This table gives calculated volume per atom, density and effective hole mass for 8 crystals of three elements. All values come from PBEsol+D3 calculations that we run in SIESTA 5.4.2.

```
crystal   structure  volume per atom (Å³)  density (g/cm³)  hole mass (mₑ)
NaLiS2         P3m1                 18.46              2.1            1.24
GaAgTe2       I-42d                 29.29              6.1            0.10
MgZn3O4        P3m1                 11.70              5.0            0.67
Mg2Zn3O5        R3m                 11.77              4.6            0.82
CaSi2O5        C2/c                  9.95              3.7            2.34
BaBrF        P4/nmm                 24.15              5.4            1.04
Ba4As2O      I4/mmm                 31.69              5.4            0.26
AlAuS2        I-42d                 20.14              5.9            0.56
```

Crystals with a higher density tend to have a smaller effective hole mass. BaBrF does not follow this trend. Its density is higher than that of MgZn3O4 (5.4 g/cm³ against 5.0 g/cm³), but its effective hole mass is larger (1.04 mₑ against 0.67 mₑ).